Silicon-doped crystals: calculated gap between filled and empty levels and maximum atomic spin moment

Here are the gap between filled and empty levels and maximum atomic spin moment I calculated for 11 silicon-doped crystals, using HSE06 as implemented in VASP 6.6.1. Before these calculations, the structures were relaxed with r2SCAN.

```
crystal	crystal structure	defect	gap between filled and empty levels (eV)	max. spin moment of an atom (μB)
BeS	zinc blende	Si-doped, cell of 54 atoms	0.000	0.43
Na3P	P6_3/mmc	Si-doped, cell of 24 atoms	0.000	0.19
Y2Sc2InN5	R3m	Si-doped, cell of 30 atoms	0.000	0.22
SrO	rock salt	Si-doped, cell of 32 atoms	0.000	0.51
Al5In2As4P3	R3m	Si-doped, cell of 42 atoms	0.114	0.14
LiZnPS4	I-4	Si-doped, cell of 35 atoms	0.179	0.13
PtS	P4_2/mmc	Si-doped, cell of 32 atoms	0.501	0.18
WO3	P4/nmm	Si-doped, cell of 32 atoms	0.544	1.19
AlN	rock salt	Si-doped, cell of 54 atoms	0.754	0.33
P	–	Si-doped, sheet, cell of 32 atoms	1.569	0.22
Li3SbS3	R-3	Si-doped, cell of 28 atoms	1.789	0.26
```

Between the maximum atomic spin moment and the gap between filled and empty levels I can see no clear relation in this table.